Here we list distance to the site's neighbours, maximum atomic spin moment and gap between filled and empty levels for 8 phosphorus-doped crystals. The calculations used PBEsol and were run in GPAW.

| crystal | crystal structure | defect | mean distance to neighbours (Å) | max. spin moment of an atom (μB) | gap between filled and empty levels (eV) |
|---|---|---|---|---|---|
| FeSi | P2_13 | P-doped, cell of 32 atoms | 2.5367 | 0.09 | 0.000 |
| GeSn3O8 | Pmmm | P-doped, cell of 24 atoms | 2.3946 | 0.27 | 0.000 |
| Ba2ZrSnO6 | P4/mmm | P-doped, cell of 40 atoms | 2.3798 | 0.26 | 0.000 |
| SiGeS4 | I-4 | P-doped, cell of 30 atoms | 2.2873 | 0.28 | 0.599 |
| Ge2N2O | Cmc2_1 | P-doped, cell of 30 atoms | 2.2809 | 0.30 | 0.781 |
| Si3GeO8 | Cmmm | P-doped, cell of 24 atoms | 2.1312 | 0.34 | 0.692 |
| SiO2 | P4_2/mnm | P-doped, cell of 24 atoms | 2.0840 | 0.34 | 0.650 |
| C | – | P-doped, sheet, cell of 32 atoms | 1.7557 | 0.05 | 0.120 |

In most cases, the maximum atomic spin moment is larger where the gap between filled and empty levels is larger. This is a tendency, not a rule. Compare P-doped C and P-doped GeSn3O8. P-doped C has the larger gap between filled and empty levels, 0.120 eV against 0.000 eV. But its maximum atomic spin moment is smaller, 0.05 μB against 0.27 μB. For the 4 crystals that contain germanium, the gap between filled and empty levels averages 0.518 eV. For the remaining crystals it averages 0.193 eV.